## Calculated volume per atom and density of crystals that contain tungsten

In VASP 6.6.1, with PBEsol, the volume per atom and density were calculated for 12 crystals that contain tungsten, and the table reports the results. Mean atomic masses in the table follow directly from the formulas and are not results of the calculations.

```
crystal    structure  volume per atom (Å³)  density (g/cm³)  mean atomic mass (u)
WAs2          Cmc2_1                  16.8             11.0                   111
NbW4            C2/m                  16.0             17.2                   166
WC2           P6_222                   8.7             13.2                    69
VW7N8           P3m1                   9.8             15.3                    91
ZrHfW2O8        P2/m                  11.9              8.9                    64
WMo2Si5Ge         Cm                  13.6              8.0                    65
WMo2Si6         C222                  13.3              7.6                    60
W2SiGeO8        C2/m                   9.8              8.4                    50
Nb4WMo3       P4/mmm                  16.3             10.7                   105
ZnWO4          F-43m                  25.9              3.3                    52
TiNiW2Ge8         Pm                  15.7              9.3                    88
CaHf2W2S6     P4/mmm                  19.0              7.6                    87
```

At 17.2 g/cm³, the density of NbW4 is the highest in the set. That of ZnWO4, 3.3 g/cm³, is the lowest. In general, a higher mean atomic mass goes with a higher density in this table. The tendency does not hold for CaHf2W2S6 and ZrHfW2O8. Of the two, CaHf2W2S6 has the higher mean atomic mass (87 u against 64 u), while its density is lower: 7.6 g/cm³ against 8.9 g/cm³. The lower density of CaHf2W2S6 comes from its volume per atom of 19.0 Å³, compared with 11.9 Å³ for ZrHfW2O8. This outweighs the greater mass of its atoms. Also at odds with the tendency are WAs2 and VW7N8. With 111 u against 91 u, WAs2 has the higher mean atomic mass, while its density is lower (11.0 g/cm³ compared with 15.3 g/cm³ for VW7N8). In spite of the heavier atoms of WAs2, each one takes up 16.8 Å³ against 9.8 Å³ in VW7N8, and this makes WAs2 the less dense crystal. On average, the density is 6.9 g/cm³ for the 3 crystals that contain oxygen and 11.1 g/cm³ for the rest.